**Work function and density of states near the Fermi level for films with (001) faces**

For 8 films with (001) faces, the work function and density of states near the Fermi level were calculated in SIESTA with AM05. The results are tabulated here. Structures: relaxed with PBEsol before these calculations.

```
crystal	crystal structure	film	work function (eV)	DOS within 0.2 eV of the Fermi level (states/eV per atom)
CdSe(001)	rock salt	8.5 Å	4.9	0.2
Rh3Te4(001)	C2/m	5.9 Å	4.7	0.9
CoNiSi2(001)	P2_1	4.4 Å	4.6	0.6
WMo2Si6(001)	–	10 Å, Mo at the surface	4.6	0.5
PdSb2(001)	Pa-3	12.9 Å	4.4	0.3
Pt4Si2GePb(001)	–	7 Å, Pb at the surface	4.2	0.4
Al4Ni3(001)	C2/m	13.5 Å	4.2	0.5
Ta2WSi6(001)	C222	6.5 Å	3.9	0.8
```

Sorting by the work function gives no recognizable order in the density of states near the Fermi level.